Results for point defects in crystals that contain sulfur: maximum atomic spin moment and gap between filled and empty levels

The values in the table come from LDA calculations in SIESTA 5.4.2 and give the maximum atomic spin moment and gap between filled and empty levels of 10 point defects in crystals that contain sulfur. For the structures, we rely on a prior relaxation with r2SCAN.

```
crystal,crystal structure,defect,max. spin moment of an atom (μB),gap between filled and empty levels (eV)
ZnS,zinc blende,"Cr-doped, cell of 32 atoms",3.686,0.000
CdS,zinc blende,"Cr-doped, cell of 32 atoms",3.533,0.000
CuCSN,R3m,"Mn-doped, cell of 32 atoms",3.486,0.000
CrCuS2,R3m,"Cu vacancy, cell of 27 atoms",2.786,0.000
LiHS,Pmc2_1,"Br-doped, cell of 24 atoms",0.679,1.193
Mg8Se5S3,R3m,11.1% As,0.566,0.231
Zn2CdS3,I-4m2,"As-doped, cell of 30 atoms",0.441,0.061
Na2SO4,Fddd,"Cl-doped, cell of 28 atoms",0.381,0.691
Na4SeSO8,F222,"F-doped, cell of 28 atoms",0.245,0.465
SrAlGaS4,P4/nbm,"Sn-doped, cell of 28 atoms",0.203,0.091
```

Crystals with a larger maximum atomic spin moment tend to have a smaller gap between filled and empty levels, though the relation is not strict. Br-doped LiHS and Sn-doped SrAlGaS4 go against this tendency: Br-doped LiHS has the larger maximum atomic spin moment (0.679 μB against 0.203 μB), yet its gap between filled and empty levels is larger (1.193 eV against 0.091 eV).